Listed below are 12 sheets that contain tellurium and their minimum direct gap and mean nearest-neighbour distance, each computed in VASP with rev-vdW-DF2.

| crystal | form | minimum direct gap (eV) | mean nearest-neighbour distance (Å) |
|---|---|---|---|
| Mo4Te2SeS5 | single layer | 1.44 | 2.47 |
| BiTeCl | 3 layers | 0.26 | 2.98 |
| WTeS | single layer | 1.59 | 2.53 |
| W3TeSe2S3 | single layer | 1.70 | 2.48 |
| Sc2GeTe2Se2 | single layer | 0.64 | 2.72 |
| GaInTeSe | 3 layers | 0.89 | 2.62 |
| W2TeS3 | single layer | 1.61 | 2.46 |
| MoTeSe | 4 layers | 0.77 | 2.61 |
| SnSb2Te4 | turned 180°, Te over Sb | 0.39 | 3.08 |
| Ge2TeSe | 4 layers | 0.27 | 2.68 |
| MoTe2 | parallel, Te over Mo | 1.06 | 2.73 |
| Ga2TeSe | single layer | 1.16 | 2.52 |

The minimum direct gaps range from 0.26 eV for BiTeCl to 1.70 eV for W3TeSe2S3. The minimum direct gaps roughly run against the mean nearest-neighbour distances, with the smaller minimum direct gaps found mostly among the crystals of larger mean nearest-neighbour distance. A counterexample is MoTe2, whose mean nearest-neighbour distance (2.73 Å) is larger than that of MoTeSe (2.61 Å) but whose minimum direct gap (1.06 eV) is larger than the value for MoTeSe (0.77 eV). The mean minimum direct gap is 1.58 eV among the 4 crystals that contain sulfur and 0.68 eV among those that do not.